### Band gap and effective hole mass of crystals that contain titanium

Listed here are 9 crystals that contain titanium together with their band gap and effective hole mass. The calculations used PBE+U as implemented in VASP. The crystal structures were relaxed beforehand with PBEsol. The mean atomic mass follows directly from each formula and is not a result of the calculations.

| crystal | band gap (eV) | mean atomic mass (u) | hole mass (mₑ) |
|---|---|---|---|
| Ti2GePbO6 (P4/mmm) | 2.30 | 47.16 | 0.436 |
| HfTiPb2O6 (P4/mmm) | 2.34 | 73.68 | 0.449 |
| ZrTiPb2O6 (P4/mcc) | 2.19 | 64.95 | 0.486 |
| Ba3Ti2SnO9 (Cmmm) | 2.79 | 51.36 | 1.129 |
| KYTi2O6 (I-42m) | 2.66 | 31.97 | 1.130 |
| TiCdH2O4 (Pm) | 2.86 | 28.29 | 1.138 |
| Ca3Ti2SnO9 (Cmmm) | 3.06 | 31.91 | 1.150 |
| Sr3Ti2SnO9 (Cmmm) | 2.99 | 41.42 | 1.176 |
| Zr2HfTiO8 (Pm) | 3.63 | 44.73 | 2.829 |

On the whole, band gap follows effective hole mass: where the effective hole mass is larger, the band gap tends to be larger. Compare ZrTiPb2O6 with Ti2GePbO6. ZrTiPb2O6 has the larger effective hole mass, 0.486 mₑ against 0.436 mₑ, and still its band gap of 2.19 eV is smaller than the 2.30 eV of Ti2GePbO6. The band gap is largest for Zr2HfTiO8 and smallest for ZrTiPb2O6, at 3.63 eV and 2.19 eV respectively.